Results for crystals that contain calcium: mean nearest-neighbour distance and band gap

The table lists the mean nearest-neighbour distance and band gap of 11 crystals that contain calcium, as calculated at the LDA level with CP2K.

```json
[
  {"crystal": "CaAgAs", "structure": "P-62m", "mean nearest-neighbour distance (Å)": 2.77, "band gap (eV)": 0.000},
  {"crystal": "CaFe2AsP", "structure": "I4mm", "mean nearest-neighbour distance (Å)": 2.35, "band gap (eV)": 0.000},
  {"crystal": "CaGe", "structure": "Cmcm", "mean nearest-neighbour distance (Å)": 2.80, "band gap (eV)": 0.000},
  {"crystal": "Ca4GaSb", "structure": "R-3m", "mean nearest-neighbour distance (Å)": 3.04, "band gap (eV)": 0.000},
  {"crystal": "CaMnZn", "structure": "P4/nmm", "mean nearest-neighbour distance (Å)": 2.67, "band gap (eV)": 0.000},
  {"crystal": "Ca2As", "structure": "I4/mmm", "mean nearest-neighbour distance (Å)": 2.95, "band gap (eV)": 0.000},
  {"crystal": "CaMnSn", "structure": "P4/nmm", "mean nearest-neighbour distance (Å)": 2.86, "band gap (eV)": 0.000},
  {"crystal": "CaMgSi", "structure": "half-Heusler", "mean nearest-neighbour distance (Å)": 2.88, "band gap (eV)": 0.736},
  {"crystal": "CaTe", "structure": "P6_3/mmc", "mean nearest-neighbour distance (Å)": 3.05, "band gap (eV)": 1.711},
  {"crystal": "Ca2SeO", "structure": "P4/mmm", "mean nearest-neighbour distance (Å)": 2.70, "band gap (eV)": 1.845},
  {"crystal": "CaMgC2O6", "structure": "R-3", "mean nearest-neighbour distance (Å)": 1.47, "band gap (eV)": 5.117}
]
```

Within this table, the band gap shows no recognisable trend with the mean nearest-neighbour distance. The mean nearest-neighbour distance ranges from 1.47 Å for CaMgC2O6 to 3.05 Å for CaTe.